The table lists 17 crystals of space group R3 with their maximum zone-centre phonon frequency without LO shift, elastic constant C33, volume per atom and elastic constant C44. We calculate all values with PET-MAD-S 1.6 in UPET 0.3.1.

```
crystal    max. phonon at Γ, no LO shift (cm⁻¹)  C33 (GPa)  volume per atom (Å³)  C44 (GPa)
Ag3SCl                                   281.42         51                  21.9       8.22
LuAl2GaS6                                368.90        141                  19.1      34.88
Al3Pd4Pb                                 303.21        192                  16.0      41.18
Ru4SiPb3                                 378.69        225                  17.8      32.66
Ag3SBr                                   275.02         47                  22.8       8.97
MgCdGe2O6                                705.72        254                  10.5      59.05
Li2NbBiO6                                788.56        236                  11.0      94.91
Ta3V3GaGe                                293.37        254                  15.3      74.57
W2MoN3                                   719.92        558                  11.8      46.53
LuAlGa2S6                                367.13        137                  19.3      25.96
HfCd2GeO6                                679.34        197                  12.2      39.17
Pd4SiSn3                                 323.10        153                  17.9      17.36
Ag3SI                                    255.05         52                  23.9       9.13
K3SI                                     220.86         16                  43.1       9.67
Li2NbVO6                                 889.45        217                  10.0      35.51
Si3Ge3N8                                 917.62        503                  10.4     116.48
GePb6C5                                  479.44        149                  20.9      32.56
```

The elastic constant C44 of Si3Ge3N8 is 116.48 GPa. This is the highest value here. The lowest value belongs to Ag3SCl, at 8.22 GPa. The elastic constant C44 and the elastic constant C33 tend to rise together. A higher elastic constant C44 usually goes with a higher elastic constant C33. An exception is Al3Pd4Pb against Ru4SiPb3. Its elastic constant C44 is higher (41.18 GPa against 32.66 GPa), yet its elastic constant C33 is lower (192 GPa against 225 GPa). We see the same break with Li2NbBiO6 and W2MoN3. For Li2NbBiO6, the elastic constant C44 is 94.91 GPa and the elastic constant C33 is 236 GPa. For W2MoN3, the elastic constant C44 is 46.53 GPa and the elastic constant C33 is 558 GPa. So Li2NbBiO6 has the higher elastic constant C44, yet its elastic constant C33 is lower. Keep in mind that calculations of this kind cannot tell us whether every crystal here can be made. Some are only known on paper.